Each row holds one of 11 point defects in crystals that contain sulfur, with its maximum atomic spin moment and maximum gap near the Fermi level as calculated by WC in SIESTA 5.4.2. We take the crystal structures from relaxations carried out with r2SCAN.

| crystal | crystal structure | defect | max. spin moment of an atom (μB) | max. gap near the Fermi level (eV) |
|---|---|---|---|---|
| NaHS | P2_1/m | H interstitial, cell of 37 atoms | 0.4 | 1.9 |
| MgZn4S5 | R3m | 6.67% P | 0.6 | 1.6 |
| CdS | wurtzite | 25% Ti | 1.7 | 1.5 |
| Ag2SO3 | P2_1/c | Ga-doped, cell of 48 atoms | 0.2 | 1.3 |
| Ga2S3 | P6_1 | As-doped, cell of 30 atoms | 0.4 | 1.2 |
| NaLuS2 | R-3m | Bi-doped, cell of 28 atoms | 0.5 | 1.2 |
| ZnCu2SiS4 | Pmn2_1 | Sb-doped, cell of 32 atoms | 0.2 | 1.1 |
| KNiPS4 | P4_2/mnm | K vacancy, cell of 27 atoms | 0.2 | 0.8 |
| NaCrS2 | R-3m | Cr vacancy, cell of 27 atoms | 2.8 | 0.8 |
| CrCuS2 | R3m | S interstitial, cell of 29 atoms | 2.9 | 0.4 |
| PbS | rock salt | Pb interstitial, cell of 33 atoms | 0.0 | 0.3 |

At 1.9 eV, the maximum gap near the Fermi level of the H interstitial in NaHS is the largest in the table. The Pb interstitial in PbS sits at the other end with 0.3 eV. In these data, the maximum atomic spin moment does not follow the maximum gap near the Fermi level in any clear way.